Calculated effective hole mass and Debye temperature of crystals of two elements

The table below lists the calculated effective hole mass and Debye temperature of 8 crystals of two elements, obtained with HSE06 in VASP.

```
crystal    structure  hole mass (mₑ)  elastic Debye temperature (K)
Ta2O5           C2/m           1.246                          273.3
Au2Se          Pn-3m           0.692                           80.4
CdSe        wurtzite           0.282                          187.0
InP         wurtzite           0.228                          308.8
CdS      zinc blende           0.371                          224.4
GaN         wurtzite           0.463                          643.1
MgSe     zinc blende           0.532                          261.4
ZnO         wurtzite           0.721                          421.4
```

The Debye temperature ranges from 80.4 K for Au2Se up to 643.1 K for GaN. For this set, knowing effective hole mass tells us little about Debye temperature. The 3 crystals that contain selenium have a mean Debye temperature of 176.3 K. The others average 374.2 K.